Crystals that contain iridium compared by density of states near the Fermi level and Fermi velocity

The table lists density of states near the Fermi level and Fermi velocity for 10 crystals that contain iridium. All values were calculated with r2SCAN in VASP. PBE was used for the relaxation that preceded these calculations.

```
crystal,structure,DOS within 0.2 eV of the Fermi level (states/eV per atom),mean Fermi velocity (×10⁵ m/s)
Pt2Ir,Immm,1.64,3.7
CoIrRu,Imm2,1.04,4.1
NiIrRu2,P3m1,0.99,4.0
Co3Ir,R-3m,0.90,3.9
NiIrSi,half-Heusler,0.84,3.5
Cu2Ir,CdI2 type,0.70,4.2
TaCoRhIr,Pmmm,0.52,4.4
GaIr2Bi,P-6m2,0.42,6.5
Ir2P,antifluorite,0.27,10.8
Al2Ir,P4/mmm,0.27,9.7
```

Sort the rows by density of states near the Fermi level, and the Fermi velocity mostly falls. Exceptions exist. Take CoIrRu: its density of states near the Fermi level, 1.04 states/eV per atom, is higher than that of NiIrSi, 0.84 states/eV per atom. Yet its Fermi velocity, 4.1 ×10⁵ m/s, is higher than that of NiIrSi, 3.5 ×10⁵ m/s. The Fermi velocity of Ir2P is the highest here, at 10.8 ×10⁵ m/s. That of NiIrSi is the lowest, at 3.5 ×10⁵ m/s.